# Table of electronic permittivity and band gap for crystals that contain barium

This table contains calculated electronic permittivity and band gap for 8 crystals that contain barium. Method: LDA. Code: Quantum ESPRESSO. Structures: relaxed with PBE prior to these calculations. Mean atomic mass: computed from the formula, independent of the calculations.

| crystal | electronic relative permittivity | mean atomic mass (u) | band gap (eV) |
|---|---|---|---|
| BaBrF (P4/nmm) | 3.3 | 79 | 4.63 |
| Ba2IBrF2 (P4mm) | 3.4 | 87 | 4.17 |
| BaIF (P4/nmm) | 3.7 | 94 | 3.88 |
| BaZrO3 (cubic perovskite) | 4.9 | 55 | 3.05 |
| BaTiO3 (R3m) | 5.6 | 47 | 2.54 |
| BaTiO3 (Amm2) | 5.6 | 47 | 2.29 |
| BaTiO3 (P4mm) | 5.9 | 47 | 1.72 |
| BaTiO3 (cubic perovskite) | 6.9 | 47 | 1.67 |

A higher electronic permittivity mostly goes with a smaller band gap in these crystals.